**Calculated defect formation energy and maximum shift of a host atom of point defects in crystals that contain silicon**

We calculate the defect formation energy and maximum shift of a host atom of 11 point defects in crystals that contain silicon with PBEsol in GPAW, and the following table reports the results.

| crystal | crystal structure | defect | defect formation energy (eV) | max. shift of a host atom (Å) |
|---|---|---|---|---|
| ZnSiO3 | Imm2 | Zn-on-Si antisite (site 2 of 2), cell of 30 atoms | 7.26 | 0.23 |
| Si13Ge | Cm | Si vacancy (site 13 of 13), cell of 27 atoms | 3.29 | 0.40 |
| YNbBe2Si2 | P-3m1 | Si-on-Nb antisite, +2% biaxial strain in the (0001) plane, cell of 24 atoms | 3.16 | 0.05 |
| Si5Ge | C2/m | Si vacancy (site 3 of 5), cell of 23 atoms | 2.67 | 0.31 |
| Si6Ge7Sn | R3 | Si vacancy (site 1 of 2), cell of 27 atoms | 2.53 | 0.58 |
| SiGe | Imm2 | Si vacancy, −1% biaxial strain in the (001) plane, cell of 31 atoms | 2.27 | 0.39 |
| Si5GeC6 | P3m1 | C-on-Ge antisite, cell of 48 atoms | 2.13 | 0.31 |
| Si4Ge7Sn | P3m1 | Si vacancy (site 3 of 4), cell of 47 atoms | 1.51 | 1.90 |
| Si8Ge3Sn | P3m1 | Si vacancy (site 3 of 8), cell of 35 atoms | 1.25 | 1.95 |
| SiGe4Sn | P3m1 | Sn-on-Ge antisite (next to 3 Ge and 1 Sn), cell of 24 atoms | 0.11 | 0.15 |
| Si3GeSn2 | P3m1 | Si-on-Sn antisite (next to 3 Ge and 1 Si), cell of 24 atoms | −0.14 | 0.21 |

The maximum shift of a host atom does not follow the defect formation energy in any evident way here. Averaged over the 5 crystals that contain tin, the maximum shift of a host atom is 0.96 Å. For the rest of the table it is 0.28 Å. For the maximum shift of a host atom, the Si vacancy in Si8Ge3Sn marks the upper end of the table at 1.95 Å, and the Si-on-Nb antisite in YNbBe2Si2 marks the lower end at 0.05 Å. The defect energies refer to neutral defects, with atoms exchanged against the pure elements.